# A table of effective electron mass and effective hole mass for crystals that contain tungsten

For this part of the report we calculated the effective electron mass and effective hole mass of 9 crystals that contain tungsten using LDA in FLEUR MaX-R8.1, and the results are collected in the table. We did not relax the structures in this step. They had already been relaxed with PBE+D3(BJ). Unlike the other columns, the mean atomic mass is taken from the formula and not from the calculations.

| crystal | structure | electron mass (mₑ) | hole mass (mₑ) | mean atomic mass (u) |
|---|---|---|---|---|
| WMoO4 | P-6m2 | 0.64 | 0.50 | 57.30 |
| WMoTe2Se2 | P-6m2 | 0.70 | 0.59 | 115.49 |
| WS2 | R3m | 0.51 | 0.62 | 82.65 |
| WS2 | P6_3/mmc | 0.48 | 0.63 | 82.65 |
| WMoS4 | P-6m2 | 0.53 | 0.67 | 68.01 |
| WMoSeS3 | P3m1 | 0.51 | 0.73 | 75.82 |
| WSeS | P-3m1 | 0.49 | 0.76 | 98.29 |
| WSeS | P3m1 | 0.51 | 0.84 | 98.29 |
| WSe2 | P6_3/mmc | 0.44 | 0.84 | 113.93 |

Most of the time, the crystals whose effective hole mass is larger are the ones whose effective electron mass is smaller. This does not hold for WSeS (P3m1) and WS2 (P6_3/mmc), though: the effective hole mass of WSeS (P3m1) is larger (0.84 mₑ compared with 0.63 mₑ), yet its effective electron mass is larger than that of WS2 (P6_3/mmc) (0.51 mₑ compared with 0.48 mₑ). Likewise, for WMoS4 and WS2 (R3m) the effective hole mass is larger for WMoS4 (0.67 mₑ against 0.62 mₑ), but the effective electron mass does not go along with it: 0.53 mₑ for WMoS4 is larger than 0.51 mₑ for WS2 (R3m). On average, the effective electron mass is 0.59 mₑ for the 4 crystals that contain molybdenum and 0.49 mₑ for the rest.